Calculated density, formation energy and mean nearest-neighbour distance: crystals of space group R-3m that contain carbon

The table below collects the density, formation energy and mean nearest-neighbour distance for 13 crystals of space group R-3m that contain carbon, computed with PET-OMAD-S in UPET 0.3.1. Mean atomic mass is different: there is no calculation behind it, just the chemical formula.

| crystal | density (g/cm³) | formation energy (eV/atom) | mean atomic mass (u) | mean nearest-neighbour distance (Å) |
|---|---|---|---|---|
| TaW2C | 16.78 | 0.021 | 140.16 | 2.315 |
| AlW2C | 12.93 | 0.014 | 101.67 | 2.299 |
| ZrHfC2 | 9.77 | -0.970 | 73.43 | 2.314 |
| Zr3Ta2C5 | 9.71 | -0.902 | 69.56 | 2.263 |
| Zr2SiC | 5.86 | -0.819 | 55.64 | 2.424 |
| ZrNb3C4 | 7.61 | -0.732 | 52.25 | 2.242 |
| ZrC | 5.17 | 0.194 | 51.62 | 1.808 |
| TiNbC2 | 6.54 | -0.822 | 41.20 | 2.176 |
| Ti2C | 4.61 | -0.723 | 35.91 | 2.092 |
| Ti5Al2C3 | 4.24 | -0.810 | 32.93 | 2.242 |
| LiMoC2 | 5.20 | 0.557 | 31.73 | 2.129 |
| Al4SiC2 | 2.70 | 0.024 | 22.86 | 2.043 |
| Al4C3 | 2.97 | -0.096 | 20.57 | 1.967 |

Most of the time, the crystal with the larger mean nearest-neighbour distance is also the one with the higher mean atomic mass. Take LiMoC2 and ZrC, though. The mean nearest-neighbour distance of LiMoC2 is larger, 2.129 Å to 1.808 Å, but its mean atomic mass, at 31.73 u, is lower than the 51.62 u of ZrC.